Computed mean nearest-neighbour distance and density for a set of crystals that contain copper

We calculate the mean nearest-neighbour distance and density of 7 crystals that contain copper with PBE, using VASP 6.6.1, and collect the results in the table below. The mean atomic mass is not a result of the calculations. It follows directly from the formula.

```
crystal      structure  mean nearest-neighbour distance (Å)  mean atomic mass (u)  density (g/cm³)
LiCuO           I4/mmm                               1.8985                 28.83            4.094
Fe5CuPd2N2      I4/mmm                               2.0888                 58.36            8.384
Cu4TeSeS2          R3m                               2.3120                 65.61            5.396
InCuTeS     I2_12_12_1                               2.4722                 84.51            5.333
Ni4CuPdSn2        R-3m                               2.5594                 80.27            9.628
In3Cu2Ag5           Pm                               2.7631                101.09            8.739
In8CuAg3          C222                               2.9051                108.81            7.976
```

The mean nearest-neighbour distance ranges from 1.8985 Å for LiCuO up to 2.9051 Å for In8CuAg3. In general, a higher mean atomic mass goes with a larger mean nearest-neighbour distance in this table. The tendency breaks for InCuTeS and Ni4CuPdSn2. With 84.51 u against 80.27 u, the mean atomic mass of InCuTeS is higher, yet its mean nearest-neighbour distance (2.4722 Å) is smaller than that of Ni4CuPdSn2 (2.5594 Å).